Computed density of states near the Fermi level and surface energy across films that contain carbon

The table below lists the density of states near the Fermi level and surface energy of 9 films that contain carbon, all calculated with PBE in FLEUR MaX-R8.1.

| crystal | crystal structure | film | DOS within 0.2 eV of the Fermi level (states/eV per atom) | surface energy (J/m²) |
|---|---|---|---|---|
| V2CN(110) | P4/mmm | 10.3 Å | 0.708 | 1.05 |
| SiC(10-10) | NiAs type | 12.4 Å | 0.356 | 2.98 |
| Ti4C3N(11-20) | R-3m | 7.6 Å | 0.328 | 3.38 |
| TiTaC2(110) | P4/mmm | 6.6 Å | 0.287 | 1.53 |
| Ti2CN(110) | P4/mmm | 8.6 Å | 0.270 | 1.36 |
| Hf3CN2(010) | Immm | 9.1 Å | 0.221 | 1.50 |
| ZrHfC2(110) | P4/mmm | 9.4 Å | 0.178 | 1.68 |
| ZrC(001) | rock salt | 11.8 Å | 0.171 | 1.60 |
| HfC(001) | rock salt | 9.3 Å | 0.156 | 1.73 |

At the top of the range, the density of states near the Fermi level of V2CN(110) is highest, at 0.708 states/eV per atom. At the bottom sits HfC(001), with 0.156 states/eV per atom. The density of states near the Fermi level does not follow the surface energy in any obvious way here.